Below, formation energy, density of states near the Fermi level and lattice parameter a for 6 crystals of space group Imm2 that contain carbon. All of it was calculated in VASP at the r2SCAN+rVV10 level.

| crystal | formation energy (eV/atom) | DOS within 0.2 eV of the Fermi level (states/eV per atom) | a (Å) |
|---|---|---|---|
| Si4Ge2SnC3 | 0.2334 | 0.1 | 3.12 |
| ZrSi4Ge2C3 | 0.0687 | 0.2 | 3.14 |
| HfSi4Ge2C3 | 0.0808 | 0.2 | 3.14 |
| Si4Ge2PbC3 | 0.2488 | 0.1 | 3.15 |
| SiGe8C | 0.2645 | 0.1 | 3.84 |
| SiSn8C | 0.3882 | 0.2 | 4.30 |

The lattice parameter a spans from Si4Ge2SnC3, at 3.12 Å, to SiSn8C, at 4.30 Å. A larger lattice parameter a usually comes with a higher formation energy here, with some exceptions. Take ZrSi4Ge2C3 and Si4Ge2SnC3: the lattice parameter a is larger for ZrSi4Ge2C3 (3.14 Å against 3.12 Å), but the formation energy is lower (0.0687 eV/atom against 0.2334 eV/atom). The lattice parameter a barely separates ZrSi4Ge2C3 (3.14 Å) from Si4Ge2PbC3 (3.15 Å). The formation energy does: 0.0687 eV/atom against 0.2488 eV/atom.

Whether all of these crystals can be made is not something these calculations show. Some exist only on paper so far.